# Table of defect formation energy, maximum atomic spin moment and maximum shift of a host atom for point defects in crystals that contain magnesium

The table below gives the defect formation energy, maximum atomic spin moment and maximum shift of a host atom of 16 point defects in crystals that contain magnesium, which I calculated with r2SCAN in VASP 6.6.1.

| crystal | crystal structure | defect | defect formation energy (eV) | max. spin moment of an atom (μB) | max. shift of a host atom (Å) |
|---|---|---|---|---|---|
| MgSiN2 | I-42d | Si-on-N antisite, cell of 32 atoms | 8.352 | 0.24 | 0.5 |
| Mg2ZnCdO4 | Pm | Mg vacancy (site 2 of 2), cell of 31 atoms | 9.184 | 0.42 | 0.5 |
| MgTe | wurtzite | Li interstitial, cell of 37 atoms | 0.999 | 0.03 | 0.3 |
| Mg4ZnCdO6 | P2/m | Mg vacancy (site 2 of 2), cell of 23 atoms | 8.133 | 0.40 | 0.3 |
| Mg2Hf3O8 | P6_3mc | Mg vacancy (4-fold site), cell of 25 atoms | 8.635 | 0.55 | 0.2 |
| MgZn2O3 | Cm | Mg vacancy (site 1 of 2), cell of 35 atoms | 8.862 | 0.29 | 0.2 |
| Mg2Al3GaO8 | Cm | Mg vacancy (site 2 of 2), cell of 27 atoms | 9.003 | 0.52 | 0.2 |
| MgMnO3 | R-3 | Mg vacancy, cell of 39 atoms | 8.672 | 2.80 | 0.2 |
| Mg2TiSiO6 | R3 | Mg vacancy (site 2 of 2), cell of 39 atoms | 9.398 | 0.22 | 0.2 |
| MgNiO2 | R-3m | O vacancy, cell of 27 atoms | 5.579 | 1.64 | 0.1 |
| MgZnCdO3 | Cm | Cd vacancy (site 1 of 2), cell of 35 atoms | 5.490 | 0.32 | 0.1 |
| Mg4CdS5 | R3m | Mg vacancy (site 2 of 4), cell of 29 atoms | 6.678 | 0.29 | 0.1 |
| MgCd3Se2S2 | Cmm2 | Cd vacancy (site 2 of 2), cell of 31 atoms | 4.313 | 0.33 | 0.1 |
| MgO | rock salt | Mg vacancy, cell of 53 atoms | 9.216 | 0.18 | 0.1 |
| SrMg2Bi2 | P-3m1 | Mg interstitial, cell of 31 atoms | 1.756 | 0.00 | 0.1 |
| MgCr2O4 | spinel | Cr-on-Mg antisite, cell of 28 atoms | 3.427 | 3.60 | 0.0 |

Sorting by maximum shift of a host atom does not bring the maximum atomic spin moment into any clear order.

The energies below are for neutral defects, taking the pure elements as the source and sink of the exchanged atoms.